## Mean nearest-neighbour distance and formation energy in a set of crystals that contain silicon

I used UPET 0.3.1 with PET-OMat-S+D3(BJ) to calculate the mean nearest-neighbour distance and formation energy of 12 crystals that contain silicon, and the table lists the results. I obtained the mean atomic mass from the formula, not from the calculations.

```
crystal          structure  mean nearest-neighbour distance (Å)  mean atomic mass (u)  formation energy (eV/atom)
CdCu2SiTe4            Aem2                               2.5756                  97.2                     -0.0776
Os2Si3               P-4c2                               2.3402                  92.9                     -0.4789
Hf3Si3N8                C2                               1.7982                  52.3                     -1.3575
ZrHfSi2Ge2N8            Pm                               1.8215                  41.7                     -0.8815
Si2GeN4             P2_1/m                               1.7480                  26.4                     -0.9108
ZrHf3Si4S4            I4mm                               2.5754                  72.3                     -1.3408
Si3N4                I-43d                               1.7450                  20.0                     -1.2080
HfSi5N8                I-4                               1.7562                  30.8                     -1.1719
Ge2SiN4               Imma                               1.8964                  32.8                     -0.5025
Si5SnN8                 Pm                               1.7519                  26.5                     -0.9486
VCoSi         half-Heusler                               2.3222                  46.0                     -0.5579
Mg2SiSnN4               Pc                               1.9009                  31.4                     -0.8616
```

- As a tendency, the mean nearest-neighbour distance and the mean atomic mass rise together: the crystals whose mean nearest-neighbour distance is larger are mostly those whose mean atomic mass is higher.
- Mg2SiSnN4 does not fit this tendency: its mean nearest-neighbour distance is larger than that of Hf3Si3N8 (1.9009 Å against 1.7982 Å), yet its mean atomic mass is lower (31.4 u against 52.3 u).
- With a mean nearest-neighbour distance of 2.3402 Å, Os2Si3 is close to VCoSi at 2.3222 Å. Their mean atomic masses, 92.9 u and 46.0 u, are clearly different.